Each row is one of 15 crystals of space group R3m. The mean nearest-neighbour distance, minimum optical phonon frequency, Poisson's ratio and longitudinal speed of sound come from calculations with MACE-MPA-0. The program was MACE 0.3.16.

```
crystal,mean nearest-neighbour distance (Å),min. optical phonon at Γ (cm⁻¹),Poisson's ratio,longitudinal speed of sound (km/s)
In4SiPb,2.95,37.2,0.43,2.4
Cd2Pb3SeS4,2.87,27.1,0.35,3.3
ScInS2,2.74,44.8,0.26,4.1
ZnSiSb2,2.61,43.1,0.36,3.6
Al3InSbAs3,2.54,23.5,0.32,4.7
BaTiS3,2.51,77.4,0.35,4.4
Ga2In3AsP4,2.50,40.1,0.30,4.8
Co2NiRu,2.50,92.3,0.28,6.3
Ga8As4P3N,2.29,68.5,0.29,5.1
Zr2Hf2N3,2.27,72.0,0.32,5.8
Ga5P4N,2.26,53.3,0.29,5.6
Ta2Nb2VC5,2.20,83.2,0.26,7.7
Sc2ZnO4,2.05,89.9,0.33,7.3
WGeC2,1.98,110.2,0.34,5.4
Si9C5,1.93,63.5,0.30,8.9
```

On the whole, a crystal with a higher longitudinal speed of sound has a smaller mean nearest-neighbour distance. This is a tendency, not a law. Co2NiRu is an exception. Its longitudinal speed of sound is higher than that of WGeC2 (6.3 km/s against 5.4 km/s). Yet its mean nearest-neighbour distance is larger: 2.50 Å against 1.98 Å. The mean longitudinal speed of sound is 7.3 km/s for the 3 crystals that contain carbon, and 4.8 km/s for the rest. Of all the crystals here, Si9C5 has the highest longitudinal speed of sound: 8.9 km/s. At the other end sits In4SiPb, with 2.4 km/s.